Here we present gap between filled and empty levels and substitution energy for 10 point defects in crystals that contain potassium, all calculated with PBEsol in GPAW 26.7.0.

```
crystal	crystal structure	defect	gap between filled and empty levels (eV)	substitution energy (eV)
K2Se	I4/mmm	P-doped, +1.5% biaxial strain in the (001) plane, cell of 24 atoms	0.16	3.29
KNbO3	R3m	Cd-doped, cell of 35 atoms	0.00	3.35
KClO3	R3m	Rb-doped, cell of 35 atoms	4.98	-0.01
K3NaS2O8	P-3m1	Rb-doped, cell of 42 atoms	5.48	0.15
KZn2BCl2O3	R32	Se-doped, cell of 36 atoms	0.00	3.17
RbKSe3	P1	Te-doped, cell of 30 atoms	0.61	0.39
RbKSn2O3	R-3m	In-doped, cell of 28 atoms	0.00	1.18
K2NiO2	I4/mmm	P-doped, −1% biaxial strain in the (001) plane, cell of 25 atoms	0.00	4.33
KMgAs	P6_3mc	Ga-doped, cell of 24 atoms	0.00	0.80
KI	Immm	S-doped, −2.25% biaxial strain in the (110) plane, cell of 32 atoms	0.26	2.82
```

The gap between filled and empty levels and the substitution energy broadly move in opposite directions: where the gap between filled and empty levels is larger, the substitution energy is mostly lower. P-doped K2Se and In-doped RbKSn2O3 go against this trend: P-doped K2Se has the larger gap between filled and empty levels of the two (0.16 eV against 0.00 eV), yet its substitution energy is higher (3.29 eV against 1.18 eV). The defects are neutral, and their energies refer to atoms exchanged with the pure elements.